# Computed formation energy and mean nearest-neighbour distance for crystals of three elements

The table below lists the formation energy and mean nearest-neighbour distance of 15 crystals of three elements, all calculated with PBE in the unnamed plane-wave code.

```json
[
  {"crystal": "Cd6As3P (R-3m)", "formation energy (eV/atom)": 0.08, "mean nearest-neighbour distance (Å)": 2.7308},
  {"crystal": "GdGa3O6 (R3)", "formation energy (eV/atom)": -2.15, "mean nearest-neighbour distance (Å)": 1.9910},
  {"crystal": "HfTiO4 (P-4m2)", "formation energy (eV/atom)": -3.11, "mean nearest-neighbour distance (Å)": 1.9845},
  {"crystal": "Co4GeSn (P-6m2)", "formation energy (eV/atom)": 0.10, "mean nearest-neighbour distance (Å)": 2.4232},
  {"crystal": "ZrTi3O8 (Cmmm)", "formation energy (eV/atom)": -3.09, "mean nearest-neighbour distance (Å)": 1.9750},
  {"crystal": "NiPdW2 (Pmmm)", "formation energy (eV/atom)": 0.10, "mean nearest-neighbour distance (Å)": 2.6286},
  {"crystal": "Hf4CN3 (Cmmm)", "formation energy (eV/atom)": -1.54, "mean nearest-neighbour distance (Å)": 2.2766},
  {"crystal": "MgBe4Cu (F-43m)", "formation energy (eV/atom)": -0.02, "mean nearest-neighbour distance (Å)": 2.3218},
  {"crystal": "MgHgS2 (P-4m2)", "formation energy (eV/atom)": -0.78, "mean nearest-neighbour distance (Å)": 2.5007},
  {"crystal": "Ag8S3O (F-43m)", "formation energy (eV/atom)": -0.05, "mean nearest-neighbour distance (Å)": 2.2505},
  {"crystal": "Rb2IrF6 (P-3m1)", "formation energy (eV/atom)": -2.19, "mean nearest-neighbour distance (Å)": 2.2114},
  {"crystal": "Sc7AlN8 (C2/m)", "formation energy (eV/atom)": -1.77, "mean nearest-neighbour distance (Å)": 2.2054},
  {"crystal": "AlSbAs2 (P-4m2)", "formation energy (eV/atom)": 0.02, "mean nearest-neighbour distance (Å)": 2.5778},
  {"crystal": "In3Cu3Sn2 (P4mm)", "formation energy (eV/atom)": 0.12, "mean nearest-neighbour distance (Å)": 2.9148},
  {"crystal": "TiNbSi4 (F222)", "formation energy (eV/atom)": -0.56, "mean nearest-neighbour distance (Å)": 2.5527}
]
```

At the top end of the formation energy values sits In3Cu3Sn2 with 0.12 eV/atom. At the bottom end is HfTiO4 with -3.11 eV/atom. Crystals with a larger mean nearest-neighbour distance mostly show a higher formation energy too, although not every pair need follow this. AlSbAs2 and Co4GeSn run against this pattern. AlSbAs2 has the larger mean nearest-neighbour distance (2.5778 Å vs. 2.4232 Å), and still its formation energy, 0.02 eV/atom, is lower than the 0.10 eV/atom found for Co4GeSn.